Calculations with MACE-MPA-0, carried out in MACE, give the volume per atom, density and lattice parameter c of the 9 crystals of space group C222_1 that contain phosphorus listed below. No calculation is needed for the mean atomic mass, which is given by the formula.

| crystal | volume per atom (Å³) | density (g/cm³) | c (Å) | mean atomic mass (u) |
|---|---|---|---|---|
| AlPO4 | 16.0 | 2.1 | 7.23 | 20 |
| GaPO4 | 15.5 | 2.9 | 7.16 | 27 |
| In3As2P | 28.5 | 5.1 | 6.11 | 88 |
| Ga3Sb2P | 26.3 | 5.1 | 5.93 | 81 |
| GaIn2P3 | 24.7 | 4.4 | 5.82 | 65 |
| Ga2InP3 | 22.8 | 4.2 | 5.67 | 58 |
| Ga3AsP2 | 21.7 | 4.4 | 5.58 | 58 |
| AlGa2P3 | 20.9 | 3.4 | 5.51 | 43 |
| AlGaBP3 | 17.4 | 3.2 | 5.15 | 33 |

On the whole, a higher mean atomic mass goes with a larger volume per atom in this table. GaPO4 and AlPO4 run against this tendency: the mean atomic mass of GaPO4 is higher (27 u against 20 u), yet its volume per atom is smaller (15.5 Å³ against 16.0 Å³).